**Maximum gap near the Fermi level and maximum atomic spin moment calculated for point defects in crystals that contain chlorine**

For 15 point defects in crystals that contain chlorine, the maximum gap near the Fermi level and maximum atomic spin moment were computed at the PBEsol level with VASP. The results are collected in the table.

```
crystal    crystal structure                                                              defect  max. gap near the Fermi level (eV)  max. spin moment of an atom (μB)
LiCl                    Immm  O-doped, +1.6% biaxial strain in the (110) plane, cell of 32 atoms                               5.326                             0.659
BaCl2                   Pnma                                                            12.5% La                               4.235                             0.359
CsClO3                   R3m                                          Te-doped, cell of 35 atoms                               4.127                             0.185
CsCl               CsCl type                                   Cs interstitial, cell of 33 atoms                               3.950                             0.082
Cs2BrCl               P4/mmm                    12.5% S, +1.2% biaxial strain in the (001) plane                               3.699                             0.476
CaCl2                   Pnnm                                                             12.5% S                               3.520                             0.490
K4ICl3                 Pm-3m                  K vacancy (next to 4 Cl and 2 I), cell of 31 atoms                               3.242                             0.280
LuYCl6                     –                                   Te-doped, sheet, cell of 32 atoms                               2.646                             0.446
Na3Ag2Cl5               Immm                                        Ag vacancy, cell of 29 atoms                               2.318                             0.120
K2PdCl4               P4/mmm                                        Pd vacancy, cell of 27 atoms                               2.251                             0.223
K4NaCl5                 I4/m                                    H interstitial, cell of 31 atoms                               2.147                             0.327
AlCuCl4                P-42c                                          Hg-doped, cell of 24 atoms                               2.090                             0.179
LiAgCl2                  R3m                                          Te-doped, cell of 28 atoms                               1.881                             0.344
MgCdCl4                  I-4                                          Au-doped, cell of 30 atoms                               1.721                             0.411
MnH4Cl2O2               C2/m                                          Al-doped, cell of 36 atoms                               0.964                             4.235
```

No systematic connection is found between the maximum atomic spin moment and the maximum gap near the Fermi level of the crystals listed.